## Table: volume per atom and density for crystals that contain nitrogen

This report covers 8 crystals that contain nitrogen. Their volume per atom and density were obtained from PBE calculations carried out in VASP and are given in the following table. A note on the mass column. No calculation is needed for it. It comes from the chemical formula alone.

| crystal | mean atomic mass (u) | volume per atom (Å³) | density (g/cm³) |
|---|---|---|---|
| Mg2Si3N (P3m1) | 24 | 17.3 | 2.34 |
| Al5N (P-62m) | 25 | 14.9 | 2.77 |
| YAl2N3 (Cmmm) | 31 | 12.2 | 4.18 |
| KZrN (P4/mmm) | 48 | 24.8 | 3.22 |
| Zn4SiN (P4/mmm) | 51 | 14.9 | 5.63 |
| Zr2Zn2N3 (R-3m) | 51 | 12.3 | 6.84 |
| ZnSnN2 (P-3m1) | 53 | 12.1 | 7.30 |
| ZnSnN (P1) | 66 | 17.4 | 6.28 |

Start with the extremes. ZnSnN2 has the highest density in the table, at 7.30 g/cm³. Mg2Si3N has the lowest, at 2.34 g/cm³. A rough rule holds in this set. A higher density tends to come with a higher mean atomic mass. Treat it as a tendency only. Not every pair follows the trend. For YAl2N3 the density is 4.18 g/cm³ and the mean atomic mass is 31 u. For KZrN they are 3.22 g/cm³ and 48 u. So YAl2N3 has the higher density, but its mean atomic mass is lower. Compare KZrN and YAl2N3. The atoms of KZrN are heavier, yet KZrN is less dense. The volume per atom settles it: 24.8 Å³ for KZrN, 12.2 Å³ for YAl2N3. The mean density is 6.51 g/cm³ for the 4 crystals that contain zinc. It is 3.13 g/cm³ for the others in the table.